Computed mean nearest-neighbour distance and minimum direct gap for a set of films with (001) faces

The following table contains calculated values of mean nearest-neighbour distance and minimum direct gap for 10 films with (001) faces. The calculations were carried out in ABINIT 10.8.3 with PBE.

| crystal | crystal structure | film | mean nearest-neighbour distance (Å) | minimum direct gap (eV) |
|---|---|---|---|---|
| BaS(001) | rock salt | 19.3 Å | 3.17 | 2.066 |
| TlI(001) | rock salt | 14.2 Å | 3.41 | 2.498 |
| AgBr(001) | rock salt | 11.7 Å | 2.86 | 2.110 |
| MgCdS2(001) | – | 10 Å, Cd at the surface | 2.62 | 1.931 |
| KF(001) | – | 8 Å, K at the surface | 2.68 | 5.143 |
| MgS(001) | – | 10 Å, Mg at the surface | 2.57 | 3.214 |
| KNa2F3(001) | – | 8 Å, Na at the surface | 2.46 | 4.824 |
| MgZnS2(001) | – | 10 Å, Zn at the surface | 2.49 | 1.625 |
| CaMgS2(001) | – | 10 Å, Ca at the surface | 2.61 | 2.605 |
| ScN(001) | rock salt | 4.5 Å | 2.13 | 0.525 |

From these values, no clear connection between mean nearest-neighbour distance and minimum direct gap can be drawn. The mean nearest-neighbour distance of KNa2F3(001) (2.46 Å) is close to that of MgZnS2(001) (2.49 Å). Their minimum direct gap, however, differs clearly, with 4.824 eV for KNa2F3(001) against 1.625 eV for MgZnS2(001).